Using rev-vdW-DF2 within CP2K 2026.2, we calculated the volume per atom and formation energy of 14 crystals that contain sulfur. The results are collected in the table.

| crystal | structure | volume per atom (Å³) | formation energy (eV/atom) |
|---|---|---|---|
| WMo3Te6S2 | P-6m2 | 24.402 | -0.3135 |
| InAgTeS | I2_12_12_1 | 29.390 | -0.3186 |
| ZnCdAs2S6 | C2 | 22.224 | -0.3275 |
| MoSnSeS3 | P3m1 | 21.045 | -0.4314 |
| WS3 | P4/ncc | 24.392 | -0.4473 |
| CdHgS2 | Cm | 26.402 | -0.4778 |
| ZnCu2SnSeS3 | P1 | 21.306 | -0.4907 |
| Cd6TeSe2S3 | P3m1 | 28.690 | -0.6033 |
| Mo2SeS3 | Pmn2_1 | 18.869 | -0.9417 |
| WS2 | P6_3/mmc | 18.002 | -0.9923 |
| VS2 | CdI2 type | 16.839 | -1.0372 |
| WMo3S8 | Pmm2 | 18.095 | -1.0512 |
| NbW2MoS8 | Pmm2 | 18.134 | -1.1168 |
| TiSeS | P-6m2 | 20.477 | -1.2208 |

A larger volume per atom is, for the most part, accompanied by a higher formation energy. A counterexample is given by Cd6TeSe2S3 and ZnCdAs2S6. With a volume per atom of 28.690 Å³, Cd6TeSe2S3 exceeds ZnCdAs2S6 (22.224 Å³) in this respect, but its formation energy, -0.6033 eV/atom, is lower than the -0.3275 eV/atom found for ZnCdAs2S6.